Runs in UPET with PET-MAD-S 1.6 gave the densities of the 11 crystals of three elements listed in the table. Unlike the other columns, the mean atomic mass followed directly from the formula.

```
crystal    structure  mean atomic mass (u)  density (g/cm³)
MgZrSb2         R-3m                 89.76             5.72
Mg2Hg3Te5      I-4m2                128.84             6.15
Zr5CdPb3    P6_3/mcm                132.24             9.63
Ga5As2P3         R3m                 59.14             4.63
SiGeO4            Pc                 27.45             3.03
Al6Sb5As          Pm                 70.47             4.12
VSiC2         P6_3mc                 25.76             3.91
MgGeP2          P3m1                 39.72             2.92
Zn3Se2S        P-3m1                 64.36             5.98
SrAs2O6        P-31m                 37.05             4.93
Ba7CaPb16         Pm                179.86             7.99
```

In most cases, a crystal with a higher density also showed a higher mean atomic mass. One case ran the other way: VSiC2, with the higher density (3.91 g/cm³ against 2.92 g/cm³ for MgGeP2), had a mean atomic mass of 25.76 u, lower than the 39.72 u of MgGeP2. Although the atoms of MgGeP2 were heavier on average, it was the less dense of the two. Its volume per atom was 22.617 Å³, compared with 10.939 Å³ for VSiC2, and density is mean atomic mass divided by volume per atom. That explained it fully. The density ranged from 2.92 g/cm³ for MgGeP2 up to 9.63 g/cm³ for Zr5CdPb3.